# Computed ionisation energy and minimum direct gap across films with (11-20) faces

The table below lists ionisation energy and minimum direct gap for 9 films with (11-20) faces, all calculated with PBE in GPAW 26.7.0.

| crystal | crystal structure | film | ionisation energy (eV) | minimum direct gap (eV) |
|---|---|---|---|---|
| SiSnC2(11-20) | P6_3mc | 5.0 Å | 4.696 | 0.199 |
| Ge3C(11-20) | P6_3mc | 3.7 Å | 4.183 | 0.414 |
| Mg4SiGe(11-20) | R-3m | 4.5 Å | 3.764 | 0.426 |
| K4BeAsP(11-20) | R3m | 11.3 Å | 2.674 | 0.567 |
| ZnSnBi2(11-20) | R3m | 4.7 Å | 4.448 | 0.591 |
| Hg2SeS(11-20) | P3m1 | 8.7 Å | 5.636 | 0.917 |
| GaBAs2(11-20) | R3m | 7.5 Å | 4.998 | 1.006 |
| CdHgS2(11-20) | P3m1 | 8.4 Å | 5.952 | 1.358 |
| MgSiN2(11-20) | R3m | 7.7 Å | 4.838 | 1.536 |

The highest ionisation energy in the table belongs to CdHgS2(11-20) at 5.952 eV, and the lowest to K4BeAsP(11-20) at 2.674 eV. There is a tendency for minimum direct gap and ionisation energy to rise together: where the minimum direct gap is larger, the ionisation energy is usually higher too. An exception shows up with K4BeAsP(11-20), whose minimum direct gap of 0.567 eV is larger than that of SiSnC2(11-20) (0.199 eV). Its ionisation energy, 2.674 eV, is nonetheless lower than the 4.696 eV of SiSnC2(11-20).